We use VASP with PBEsol to calculate the band gap, density and volume per atom of 8 crystals that contain barium. The table shows the results.

| crystal | band gap (eV) | density (g/cm³) | volume per atom (Å³) |
|---|---|---|---|
| BaPtGe (P2_13) | 0.00 | 8.760 | 25.6 |
| Ba2NiPtO6 (P3m1) | 0.75 | 7.359 | 14.1 |
| BaPd2AsP (P4/mmm) | 0.00 | 7.285 | 20.8 |
| BaSbBr (Fdd2) | 0.00 | 4.979 | 37.7 |
| Ba2CaReS6 (I4/m) | 0.00 | 4.804 | 24.0 |
| BaSr5H3N3 (P31m) | 1.86 | 4.411 | 19.5 |
| BaSi2 (P-3m1) | 0.00 | 4.345 | 24.6 |
| BaLi4La (F-43m) | 0.00 | 2.943 | 28.6 |

As a rule, the table shows a smaller volume per atom for crystals whose band gap is larger. The trend breaks for BaSr5H3N3 and Ba2NiPtO6. Although the band gap of BaSr5H3N3 is larger (1.86 eV, compared with 0.75 eV for Ba2NiPtO6), the volume per atom of BaSr5H3N3 is larger (19.5 Å³, compared with 14.1 Å³). The largest volume per atom we find is that of BaSbBr, 37.7 Å³, and the smallest volume per atom is that of Ba2NiPtO6, 14.1 Å³.

Whether all of these crystals can be made is a question these calculations do not answer, and some of them exist only on paper.